## A table of formation energy and density of states near the Fermi level for crystals of four elements

Using PBEsol in VASP 6.6.1, we calculated the formation energy and density of states near the Fermi level of 14 crystals of four elements, and the results are listed below. The column for mean atomic mass is taken from the formula of each crystal, not from the calculations.

<table>
<tr><th>crystal</th><th>structure</th><th>formation energy (eV/atom)</th><th>DOS within 0.2 eV of the Fermi level (states/eV per atom)</th><th>mean atomic mass (u)</th></tr>
<tr><td>In2FeCu4Mo</td><td>R-3m</td><td>0.28</td><td>0.9</td><td>79.45</td></tr>
<tr><td>Hf2TiNbSi4</td><td>Pm</td><td>-0.81</td><td>0.4</td><td>76.26</td></tr>
<tr><td>HfTa2NbC4</td><td>R3m</td><td>-0.77</td><td>0.3</td><td>85.17</td></tr>
<tr><td>Mn3WAs2P2</td><td>Pm</td><td>-0.41</td><td>0.5</td><td>70.06</td></tr>
<tr><td>Nb3MoCN2</td><td>I4mm</td><td>-0.80</td><td>0.5</td><td>59.24</td></tr>
<tr><td>Ti2Ga2GeSn</td><td>P4mm</td><td>-0.37</td><td>0.6</td><td>71.09</td></tr>
<tr><td>Y2AlSi2Sn</td><td>C2/m</td><td>-0.60</td><td>0.4</td><td>63.28</td></tr>
<tr><td>TiCo3Ir3Mo</td><td>P-4m2</td><td>-0.36</td><td>0.7</td><td>112.16</td></tr>
<tr><td>Ti2TaNbW4</td><td>P2/m</td><td>-0.04</td><td>1.2</td><td>138.12</td></tr>
<tr><td>TaAlCo5Ru</td><td>Pmm2</td><td>-0.20</td><td>1.3</td><td>75.46</td></tr>
<tr><td>CaLiNiP2</td><td>I-4m2</td><td>-0.89</td><td>0.3</td><td>33.53</td></tr>
<tr><td>ZrHfTi2N4</td><td>Cmmm</td><td>-1.91</td><td>0.4</td><td>52.68</td></tr>
<tr><td>YNbBe2Si2</td><td>P-3m1</td><td>-0.60</td><td>0.2</td><td>42.67</td></tr>
<tr><td>Cu5AgPtRu</td><td>Pmm2</td><td>0.12</td><td>0.5</td><td>90.22</td></tr>
</table>

The highest formation energy in the table belongs to In2FeCu4Mo (0.28 eV/atom). The lowest formation energy belongs to ZrHfTi2N4 (-1.91 eV/atom). There is a general tendency for the density of states near the Fermi level to be higher in crystals whose formation energy is higher. Exceptions exist. For YNbBe2Si2, the formation energy is -0.60 eV/atom and the density of states near the Fermi level 0.2 states/eV per atom, for ZrHfTi2N4 they are -1.91 eV/atom and 0.4 states/eV per atom, so the formation energy of YNbBe2Si2 is higher while its density of states near the Fermi level is lower. The 3 crystals that contain hafnium have a mean formation energy of -1.16 eV/atom. The rest average -0.35 eV/atom.